**Computed values of change in volume per atom and distance to the site's neighbours for point defects in crystals that contain silicon**

For 11 point defects in crystals that contain silicon, the change in volume per atom and distance to the site's neighbours given below were calculated with PBE, using CP2K.

```
crystal   crystal structure                                                                defect  change in volume (%)  mean distance to neighbours (Å)
TaSiC2                 P3m1                       25% N, +4.5% biaxial strain in the (0001) plane                 -2.00                             2.02
SiGe5                  Imm2      B-doped, +1% biaxial strain in the (001) plane, cell of 30 atoms                 -2.08                             2.14
LaIrSi3                I4mm                                                              16.7% Al                  1.72                             2.64
Si9GeC2                P3m1                                                              2.78% As                  0.25                             2.40
ZnIr2Si2              P-3m1                                                                25% Ge                  1.04                             2.49
Si4GeSn3                 P2                                                              12.5% Bi                  6.20                             2.80
SiGe2                  P3m1                    2.78% As, +4.5% biaxial strain in the (0001) plane                 -0.07                             2.55
Ti4AlSi3             I4/mmm                                                              6.25% Ta                  0.35                             2.77
SiGe3                   R3m                                            Bi-doped, cell of 28 atoms                  3.55                             2.75
CoCuSi4                R-3m  As-doped, +4.5% biaxial strain in the (0001) plane, cell of 24 atoms                  0.60                             2.68
WSiGe                P4/mmm                                                              12.5% Zn                  0.60                             2.69
```

The change in volume per atom and the distance to the site's neighbours tend to increase together across the table. LaIrSi3 with 16.7% Al departs from this tendency: its change in volume per atom is larger than that of Ti4AlSi3 with 6.25% Ta (1.72 % against 0.35 %), yet its distance to the site's neighbours is smaller (2.64 Å against 2.77 Å).